The following table covers 14 crystals that contain lithium and gives their density and mean nearest-neighbour distance as calculated with PBE in VASP.

```
crystal       structure  density (g/cm³)  mean nearest-neighbour distance (Å)
LiGaO2         P4_12_12             3.89                                1.883
Li2NbNi3O8       P6_3mc             4.87                                1.900
Li3Ni2SbO6         C2/c             5.00                                2.008
LiFeO2              R3m             4.11                                2.068
BaLiBiTeO6        F-43m             7.33                                2.138
Li6SeC            P-6m2             2.06                                2.189
Li2Al2TeSe3          C2             3.54                                2.485
CaLi3MnAs3          R-3             3.52                                2.497
Li2ScTaIr4         R-3m            14.18                                2.643
Li2BiSbS4        P4/mmm             4.66                                2.688
LiPd3        Cu3Au type             9.28                                2.743
NaLi2AgSe2        P-4m2             3.89                                2.749
Li4In2CdPd          R3m             5.52                                2.767
Rb2LiBiCl6       P4/mmm             3.08                                2.823
```

Rb2LiBiCl6 tops the table in mean nearest-neighbour distance with 2.823 Å. LiGaO2 sits at the bottom with 1.883 Å. The table shows no clear relation between the density and the mean nearest-neighbour distance.

With PBE, volumes usually run slightly above measured values, so densities run slightly low.